**Results for distance to the site's neighbours and change in volume per atom of chromium-doped crystals**

Below, 12 chromium-doped crystals are listed together with their distance to the site's neighbours and change in volume per atom, which were obtained from MACE-MPA-0+D3(BJ) calculations in MACE.

```
crystal     crystal structure                      defect  mean distance to neighbours (Å)  change in volume (%)
ZnTe              zinc blende  Cr-doped, cell of 32 atoms                           2.6799                  0.30
WMoSe3S                  P3m1  Cr-doped, cell of 24 atoms                           2.4052                  0.03
W2Mo2Se5S3               P3m1  Cr-doped, cell of 36 atoms                           2.3856                  0.02
W2Mo2Se3S5                 Cm  Cr-doped, cell of 24 atoms                           2.3531                 −0.61
WMoSe2S2                P-6m2  Cr-doped, cell of 24 atoms                           2.3437                 −0.15
W2SeS3                   P3m1  Cr-doped, cell of 24 atoms                           2.3348                 −0.50
Mo4SeS7                    Pm  Cr-doped, cell of 24 atoms                           2.3315                 −0.25
MoS2                 P6_3/mmc  Cr-doped, cell of 24 atoms                           2.3304                 −0.34
KLaO2                    R-3m  Cr-doped, cell of 28 atoms                           2.1715                 −4.95
MgO                 rock salt  Cr-doped, cell of 54 atoms                           2.1614                  0.49
HfZnF6                  Fm-3m  Cr-doped, cell of 32 atoms                           2.0351                  0.64
Cd2GeSn2O8               C2/m  Cr-doped, cell of 26 atoms                           2.0055                 −3.02
```

The change in volume per atom ranges from −4.95 % for Cr-doped KLaO2 to 0.64 % for Cr-doped HfZnF6. In this set, the distance to the site's neighbours and the change in volume per atom appear to be unrelated.